Defect formation energy, outward shift of the neighbours and maximum shift of a host atom of point defects in crystals that contain sulfur, a worked exercise

For this exercise we take 8 point defects in crystals that contain sulfur and tabulate their defect formation energy, outward shift of the neighbours and maximum shift of a host atom. Every value was calculated with r2SCAN+D3(BJ), using VASP.

| crystal | crystal structure | defect | defect formation energy (eV) | mean outward shift of neighbours (Å) | max. shift of a host atom (Å) |
|---|---|---|---|---|---|
| ZrHf2Se3S3 | P3m1 | Hf vacancy (site 1 of 2), cell of 35 atoms | 7.056 | 0.23 | 1.12 |
| TiMoTe2S2 | P-6m2 | Te-on-Ti antisite, cell of 24 atoms | 4.914 | 0.17 | 0.17 |
| Sb4Se3S3 | P2_1/m | Sb vacancy (next to 3 S and 3 Se), cell of 39 atoms | 2.837 | 0.06 | 0.56 |
| W2Se3S | P-6m2 | Se-on-S antisite, cell of 36 atoms | 0.458 | 0.04 | 0.05 |
| HfTeS2 | P2_1/m | Te vacancy, cell of 31 atoms | −0.241 | −0.41 | 0.86 |
| ZrWSeS3 | P3m1 | S-on-Se antisite, cell of 24 atoms | −0.374 | −0.03 | 0.12 |
| TiMoSe2S2 | P-6m2 | S-on-Se antisite, cell of 24 atoms | −0.414 | −0.03 | 0.03 |
| NbMoSe2S2 | P-6m2 | S-on-Se antisite, cell of 24 atoms | −0.452 | −0.03 | 0.06 |

Looking down the defect formation energy column, the values run from −0.452 eV for the S-on-Se antisite in NbMoSe2S2 up to 7.056 eV for the Hf vacancy in ZrHf2Se3S3. The defect formation energy and the outward shift of the neighbours broadly rise together: the crystals with a higher defect formation energy are, for the most part, those with a larger outward shift of the neighbours. This does not hold for every pair. Although the defect formation energy of the Te vacancy in HfTeS2 (−0.241 eV) is higher than that of the S-on-Se antisite in TiMoSe2S2 (−0.414 eV), the outward shift of the neighbours of the Te vacancy in HfTeS2 is smaller: −0.41 Å against −0.03 Å.